## Crystals of space group P2_1/c and their minimum direct gap and volume per atom

This table covers minimum direct gap and volume per atom for 16 crystals of space group P2_1/c. The numbers come from calculations. They were run in VASP 6.6.1 with r2SCAN.

```
crystal    minimum direct gap (eV)  volume per atom (Å³)
Zn2SiSnO6                     2.95                 9.612
TiO2                          2.71                 9.701
TiGeO4                        1.95                 9.907
HfGeO4                        3.31                10.815
ZrGeO4                        3.17                11.015
CuBO2                         1.93                11.153
Na2Zn2O3                      1.57                12.716
Sr2TaInO6                     4.86                13.497
Na3BN2                        2.39                13.540
TaSN                          0.33                13.583
CaBiO3                        1.55                14.453
BiSbO4                        2.01                14.730
RuP4                          1.06                15.447
ZnP2                          0.98                19.570
LaCuTeS                       0.69                23.716
K2GeBr6                       1.39                31.441
```

Among these crystals, Sr2TaInO6 has the largest minimum direct gap. TaSN has the smallest one. Compare the volume per atom with the minimum direct gap. Crystals with a larger volume per atom mostly have a smaller minimum direct gap. This is a tendency, not a rule. Sr2TaInO6 and TiGeO4 break this trend. Sr2TaInO6 has the larger volume per atom of the two, 13.497 Å³ against 9.907 Å³. Yet its minimum direct gap is larger: 4.86 eV against 1.95 eV.